Formation energy, mean nearest-neighbour distance and band gap for a set of crystals that contain barium

For 13 crystals that contain barium, the table gives the formation energy, mean nearest-neighbour distance and band gap. These are calculated values, obtained with LDA in the unnamed plane-wave code.

```
crystal               formation energy (eV/atom)  mean nearest-neighbour distance (Å)  band gap (eV)
BaGe (P6_3/mmc)                           0.2323                                3.163           0.00
BaGe2Sn (Cmcm)                           -0.4597                                2.870           0.00
Ba2Se3S (Pc)                             -1.4619                                2.621           0.63
BaBiClO2 (Cmcm)                          -2.2859                                2.470           3.26
Ba2Cu3Cl2O4 (I4/mmm)                     -1.7565                                2.256           0.00
Ba2PbBiO6 (C2/m)                         -2.0864                                2.255           0.00
BaCaZr2O6 (P4/mmm)                       -3.5537                                2.209           3.24
Ba3TiO5 (I4/mcm)                         -3.2403                                2.190           2.61
Ba3VO5 (I4/mcm)                          -2.9855                                2.168           0.00
Ba2TiMoO6 (Fm-3m)                        -3.1700                                2.140           0.00
BaEuTi2O6 (I-42m)                        -3.5286                                2.083           0.00
BaTaNb2O6 (Amm2)                         -2.6427                                2.053           0.00
BaCaRu2O6 (Imm2)                         -2.1128                                2.049           0.00
```

The formation energy mostly follows the mean nearest-neighbour distance. Crystals whose mean nearest-neighbour distance is larger generally show a higher formation energy. BaCaZr2O6 runs against this trend. Its mean nearest-neighbour distance is larger than that of BaCaRu2O6 (2.209 Å against 2.049 Å), yet its formation energy is lower (-3.5537 eV/atom against -2.1128 eV/atom). These results do not show that every listed crystal can be made. Several may exist only on paper.